Listed here are 10 crystals that contain indium together with their band gaps. The calculations used RPBE as implemented in Elk 10.4.9. Geometries come from a prior relaxation with PBE. The column of mean atomic mass is taken from the formulas alone.

| crystal | structure | band gap (eV) | mean atomic mass (u) |
|---|---|---|---|
| KInIr | half-Heusler | 0.0 | 115.4 |
| AlInTe3 | P6_3/mmc | 0.0 | 104.9 |
| GaInSbP | P3m1 | 0.0 | 84.3 |
| GaInAs2 | P3m1 | 0.0 | 83.6 |
| In2O | Pn-3m | 0.0 | 81.9 |
| Ga2InP3 | P3m1 | 0.9 | 57.9 |
| Y2InN3 | Immm | 1.3 | 55.8 |
| AlInS3 | P6_3/mmc | 1.1 | 47.6 |
| Sc2InN3 | Immm | 1.2 | 41.1 |
| Al2InN3 | Immm | 2.5 | 35.1 |

Split by whether they contain nitrogen, the crystals differ in mean band gap: 1.7 eV for those 3, 0.3 eV for the others. On the whole, band gap runs against mean atomic mass: where the mean atomic mass is higher, the band gap tends to be smaller. Compare Y2InN3 with AlInS3. Y2InN3 has the higher mean atomic mass, 55.8 u against 47.6 u, and still its band gap of 1.3 eV is larger than the 1.1 eV of AlInS3.